Table of electron affinity and minimum direct gap for films with (010) faces that contain sulfur

This log entry collects the electron affinity and minimum direct gap of 11 films with (010) faces that contain sulfur, calculated at the PBE0@PBE level in GPAW 26.7.0. Relaxation of the structures was done separately, with PBEsol, ahead of these runs.

```
crystal         crystal structure    film  electron affinity (eV)  minimum direct gap (eV)
BaCSNCl(010)               P2_1/m   9.2 Å                    0.81                     6.04
Rb2S(010)                    Pnma  10.1 Å                    0.85                     3.14
Zn2SeS(010)                    Cm   3.9 Å                    2.53                     4.76
ZrS2(010)                  P2_1/c   9.5 Å                    2.53                     2.78
LiGaS2(010)                Pna2_1  11.8 Å                    2.72                     4.80
Zn4SeS3(010)                   Cm   9.6 Å                    2.84                     4.33
Ge2TeS(010)                    Cm   8.0 Å                    3.53                     1.88
SrSnS3(010)                  Pnma   5.8 Å                    3.88                     3.34
BiSbTe2S(010)                  Pm  14.7 Å                    3.94                     1.58
Ca2ZrSnS6(010)             P2_1/c  14.0 Å                    4.58                     2.54
HfSnS4(010)                    Pc  18.9 Å                    4.96                     1.89
```

There is a general tendency for a larger electron affinity to come with a smaller minimum direct gap. Not every pair follows the tendency. The electron affinity of LiGaS2(010) is larger than that of Rb2S(010) (2.72 eV versus 0.85 eV), while its minimum direct gap of 4.80 eV is larger than the 3.14 eV of Rb2S(010). The largest electron affinity in the table belongs to HfSnS4(010) (4.96 eV), the smallest electron affinity to BaCSNCl(010) (0.81 eV).